Volume per atom and formation energy computed for crystals that contain sulfur

Below are the volume per atom and formation energy of 14 crystals that contain sulfur. The calculations used PBE+D3(BJ) as implemented in VASP 6.6.1.

| crystal | structure | volume per atom (Å³) | formation energy (eV/atom) |
|---|---|---|---|
| VWMo2S8 | Pm | 17.128 | -0.83 |
| TiVWMoS8 | Pmm2 | 17.283 | -1.01 |
| Ti2WMoS8 | Pmm2 | 17.706 | -1.06 |
| ZrMo2S6 | Cm | 18.257 | -1.08 |
| Nb3WS8 | Imm2 | 18.410 | -1.10 |
| W2TeS3 | Pmn2_1 | 19.174 | -0.70 |
| Mo4Te3SeS4 | Cm | 20.113 | -0.64 |
| Re3S4Cl | P-1 | 20.146 | -0.65 |
| TaSn2S6 | P-3m1 | 21.143 | -0.69 |
| Sn4Se7S | P3m1 | 23.967 | -0.19 |
| HfSn3Se6S2 | P3m1 | 24.587 | -0.66 |
| GaTlSeS | P-3m1 | 25.714 | -0.34 |
| Ga4Te2SeS | P3m1 | 26.434 | -0.42 |
| SbAsTe2S | C2/m | 26.876 | -0.10 |

The volume per atom is largest for SbAsTe2S, at 26.876 Å³, and smallest for VWMo2S8, at 17.128 Å³. There is a tendency for the volume per atom to be larger when the formation energy is higher. VWMo2S8 and Nb3WS8 run counter to this tendency. The formation energy of VWMo2S8 (-0.83 eV/atom) exceeds that of Nb3WS8 (-1.10 eV/atom), whereas the volume per atom of VWMo2S8 (17.128 Å³) is smaller than that of Nb3WS8 (18.410 Å³). Likewise, the volume per atom of TiVWMoS8 is smaller than that of ZrMo2S6 (17.283 Å³ against 18.257 Å³), even though TiVWMoS8 has the higher formation energy, -1.01 eV/atom against -1.08 eV/atom.